We use VASP 6.6.1 to calculate, with r2SCAN, the mean nearest-neighbour distance and band gap of 14 crystals that contain cadmium. The table collects the results.

| crystal | structure | mean nearest-neighbour distance (Å) | band gap (eV) |
|---|---|---|---|
| Ga2CdS4 | I-4 | 2.3221 | 2.7 |
| Zn4CdSe3S2 | I-4m2 | 2.4145 | 1.8 |
| Zn3CdTe2Se2 | Pm | 2.5344 | 1.1 |
| Cd2TeSe | C2 | 2.7111 | 1.0 |
| InCd2AgSe4 | I-42m | 2.6250 | 0.6 |
| Zn2CdTeSe2 | P3m1 | 2.5377 | 0.3 |
| CdHgSeS | P3m1 | 2.5850 | 0.2 |
| LuCdCuAs2 | P3m1 | 2.6007 | 0.2 |
| CdPd5As | P4/mmm | 2.5917 | 0.0 |
| CdCu2 | I4/mmm | 2.5643 | 0.0 |
| CdHg2Te2Se | P3m1 | 2.7584 | 0.0 |
| Mg7CdSi4 | P-43m | 2.7328 | 0.0 |
| Cd8TeSe7 | C2/m | 2.8246 | 0.0 |
| CdAg2Pb | F-43m | 3.0429 | 0.0 |

CdAg2Pb has the largest mean nearest-neighbour distance in the table, 3.0429 Å, and Ga2CdS4 has the smallest mean nearest-neighbour distance, 2.3221 Å. Crystals with a larger band gap mostly have a smaller mean nearest-neighbour distance. The tendency fails for Cd2TeSe against CdCu2: the band gap of Cd2TeSe is larger (1.0 eV versus 0.0 eV), and still its mean nearest-neighbour distance is larger (2.7111 Å versus 2.5643 Å).